The 8 crystals that contain arsenic in the following table were each treated with r2SCAN+D3(BJ) in GPAW, and the table shows the calculated band gap, elastic constant C33 and mean nearest-neighbour distance.

| crystal | structure | band gap (eV) | C33 (GPa) | mean nearest-neighbour distance (Å) |
|---|---|---|---|---|
| AsI3 | R-3 | 2.40 | 13.15 | 2.6944 |
| AlGaInAs3 | P3m1 | 0.47 | 153.02 | 2.4869 |
| AlAs | wurtzite | 2.13 | 164.79 | 2.4478 |
| AlGa2As3 | I-4m2 | 1.47 | 119.30 | 2.4469 |
| GaAs | wurtzite | 1.08 | 170.63 | 2.4449 |
| Al3As2P | P3m1 | 1.72 | 165.21 | 2.4049 |
| Al3BAs2P2 | P3m1 | 0.98 | 225.12 | 2.2488 |
| AlBAs2 | R3m | 0.79 | 244.71 | 2.1774 |

The elastic constant C33 and the mean nearest-neighbour distance broadly move in opposite directions. A crystal with a higher elastic constant C33 will usually have a smaller mean nearest-neighbour distance, though not always. Compare AlGaInAs3 with AlGa2As3: AlGaInAs3 has the higher elastic constant C33 (153.02 GPa against 119.30 GPa) but the larger mean nearest-neighbour distance (2.4869 Å against 2.4469 Å). Of the crystals in the table, AlBAs2 has the highest elastic constant C33 (244.71 GPa) and AsI3 the lowest elastic constant C33 (13.15 GPa).